Using GPAW and LDA, we determined the work function and density of states near the Fermi level of 7 films with (001) faces that contain oxygen. The table summarizes these results.

| crystal | crystal structure | film | work function (eV) | DOS within 0.2 eV of the Fermi level (states/eV per atom) |
|---|---|---|---|---|
| BaIrPbO4(001) | – | 13 Å, Pb at the surface | 4.26 | 0.54 |
| VO2(001) | P4_2/mnm | 5.4 Å | 5.30 | 0.67 |
| YTiO3(001) | Pnma | 10.4 Å | 3.34 | 0.59 |
| BaSrIrO4(001) | – | 13 Å, Sr at the surface | 3.13 | 0.54 |
| Ba2IrO4(001) | – | 13 Å, Ba at the surface | 2.32 | 0.49 |
| Mg2SeO(001) | – | 8 Å, Se at the surface | 4.94 | 0.34 |
| MoO2(001) | P4_2/mnm | 6.7 Å | 4.23 | 0.24 |

The largest work function in the table was found for VO2(001), at 5.30 eV, and the smallest for Ba2IrO4(001), at 2.32 eV. No clear relation between the work function and the density of states near the Fermi level was found in this table. For BaIrPbO4(001) and MoO2(001), the work function was almost equal (4.26 eV against 4.23 eV), whereas the density of states near the Fermi level differed clearly (0.54 states/eV per atom against 0.24 states/eV per atom).